For 11 crystals of two elements we calculated the bulk modulus and mean nearest-neighbour distance with r2SCAN, using the unnamed plane-wave code. The results are collected in the table below. The mean atomic mass follows from the formula, so it does not depend on the method used.

| crystal | structure | bulk modulus (GPa) | mean nearest-neighbour distance (Å) | mean atomic mass (u) |
|---|---|---|---|---|
| WO2 | Pa-3 | 314.6 | 2.03 | 72 |
| TaW7 | Im-3m | 305.0 | 2.76 | 183 |
| NbN | zinc blende | 241.1 | 2.06 | 53 |
| ZnO | rock salt | 193.1 | 2.13 | 41 |
| NbZn3 | Cu3Au type | 136.6 | 2.76 | 72 |
| YAu | CsCl type | 95.0 | 3.10 | 143 |
| YCd3 | Fm-3m | 65.1 | 3.09 | 107 |
| LuIn3 | Cu3Au type | 62.1 | 3.23 | 130 |
| NaSb2 | cubic Laves | 39.4 | 3.36 | 89 |
| LiHg | CsCl type | 35.7 | 2.85 | 104 |
| Rb2O | antifluorite | 28.0 | 2.92 | 62 |

In most rows, a larger mean nearest-neighbour distance is paired with a lower bulk modulus. Treat this as a tendency, not a rule. YAu and LiHg go against this tendency. The mean nearest-neighbour distance of YAu (3.10 Å) is larger than that of LiHg (2.85 Å), yet its bulk modulus (95.0 GPa) is higher than the bulk modulus of LiHg (35.7 GPa). Of the crystals listed, NaSb2 has the largest mean nearest-neighbour distance (3.36 Å) and WO2 has the smallest mean nearest-neighbour distance (2.03 Å).